For 13 crystals that contain molybdenum, the following table gives the shear modulus and bulk modulus as calculated with CHGNet 0.3.0 in the chgnet package. Whether every crystal in this list can be made remains open, since calculations like these do not address it. Some are known only on paper.

```json
[
  {"crystal": "MoC (rock salt)", "shear modulus (GPa)": 13.70, "bulk modulus (GPa)": 316},
  {"crystal": "W3Mo (P4/mmm)", "shear modulus (GPa)": 57.66, "bulk modulus (GPa)": 310},
  {"crystal": "ReMoN2O2 (Pc)", "shear modulus (GPa)": 48.77, "bulk modulus (GPa)": 205},
  {"crystal": "Ta3Mo (P4/mmm)", "shear modulus (GPa)": 26.64, "bulk modulus (GPa)": 194},
  {"crystal": "WMo3O12 (Im-3m)", "shear modulus (GPa)": 98.83, "bulk modulus (GPa)": 192},
  {"crystal": "Al2MoO6 (P4_2/mnm)", "shear modulus (GPa)": 86.99, "bulk modulus (GPa)": 180},
  {"crystal": "MoTeO6 (P4/mmm)", "shear modulus (GPa)": 94.48, "bulk modulus (GPa)": 169},
  {"crystal": "TaNbVMoO8 (Cmm2)", "shear modulus (GPa)": 45.39, "bulk modulus (GPa)": 145},
  {"crystal": "Re2MoO9 (Cmmm)", "shear modulus (GPa)": 78.91, "bulk modulus (GPa)": 142},
  {"crystal": "BaMoO3 (cubic perovskite)", "shear modulus (GPa)": 21.38, "bulk modulus (GPa)": 116},
  {"crystal": "MoTe2O9 (Cmmm)", "shear modulus (GPa)": 76.21, "bulk modulus (GPa)": 116},
  {"crystal": "SrMgMoPbO6 (I-4)", "shear modulus (GPa)": 35.38, "bulk modulus (GPa)": 108},
  {"crystal": "MgZnMo2O8 (P2)", "shear modulus (GPa)": 25.16, "bulk modulus (GPa)": 107}
]
```

In this table, the shear modulus does not follow the bulk modulus in any clear way.